The following table gives surface energy and band gap for each of 18 films with (010) faces that contain sulfur, as calculated at the PBE level in GPAW.

```
crystal,crystal structure,film,surface energy (J/m²),band gap (eV)
Nb2CS(010),Imm2,9.5 Å,2.264,0.000
InS(010),Pnnm,21.4 Å,0.762,0.000
Mg3Zn3Se5S(010),Cm,6.2 Å,0.438,2.372
Ga2S3(010),Cc,9.8 Å,0.413,1.808
AlAgSeS(010),Cc,12.5 Å,0.342,1.679
Zn6Se5S(010),Cm,18.1 Å,0.320,1.578
BeCd2Se2S(010),Imm2,12.3 Å,0.312,1.381
Zn2SeS(010),Pmc2_1,13.7 Å,0.310,1.656
Ge2TeS(010),Cm,6.0 Å,0.287,0.816
Cd4SeS3(010),Cm,8.5 Å,0.284,1.744
ZnCd2Te2S(010),Cm,4.4 Å,0.255,2.338
SnPb2SeS2(010),Cm,4.3 Å,0.229,1.429
Li4SiGeS6(010),Cm,17.7 Å,0.221,2.349
Ge5Te3SeS(010),Cm,8.2 Å,0.201,0.849
Ag2GeS3(010),Cmc2_1,7.0 Å,0.182,1.237
Pb5Se4S(010),Immm,12.4 Å,0.141,1.030
Ag2S(010),Cmcm,7.4 Å,0.118,1.831
Pb5Se2S3(010),Immm,6.1 Å,0.103,1.419
```

In this table, the band gap and the surface energy show no clear relation to each other.